# Table of lattice parameter c, minimum optical phonon frequency and Fermi velocity, crystals of the WC type

The table lists the lattice parameter c, minimum optical phonon frequency and Fermi velocity of 14 crystals of the WC type, calculated with r2SCAN in the unnamed code.

| crystal | c (Å) | min. optical phonon at Γ (cm⁻¹) | mean Fermi velocity (×10⁵ m/s) |
|---|---|---|---|
| InCd | 5.446 | 24 | 13.9 |
| AgPt | 4.785 | 60 | 9.2 |
| AuRu | 4.645 | 95 | 3.3 |
| MgZn | 4.478 | 140 | 11.3 |
| AlAg | 4.424 | 130 | 10.8 |
| GaAg | 4.399 | 78 | 12.2 |
| CdPd | 4.381 | 101 | 8.7 |
| CuAg | 4.381 | 90 | 11.6 |
| CuRu | 4.326 | 122 | 3.7 |
| LiPt | 4.201 | 206 | 9.3 |
| LiPd | 4.128 | 190 | 8.1 |
| ZnPt | 4.075 | 122 | 8.0 |
| AlRh | 3.820 | 226 | 5.4 |
| MoN | 2.842 | 498 | 6.5 |

In most cases, the lattice parameter c is smaller where the minimum optical phonon frequency is higher. One case against the trend: for MgZn the minimum optical phonon frequency is 140 cm⁻¹ and the lattice parameter c is 4.478 Å, for CdPd the minimum optical phonon frequency is 101 cm⁻¹ and the lattice parameter c is 4.381 Å. The higher minimum optical phonon frequency here comes with the larger lattice parameter c. Likewise, AlAg has a higher minimum optical phonon frequency than CuAg (130 cm⁻¹, 90 cm⁻¹), and still its lattice parameter c of 4.424 Å is larger than the 4.381 Å found for CuAg. The largest lattice parameter c belongs to InCd, at 5.446 Å. The smallest lattice parameter c belongs to MoN, at 2.842 Å.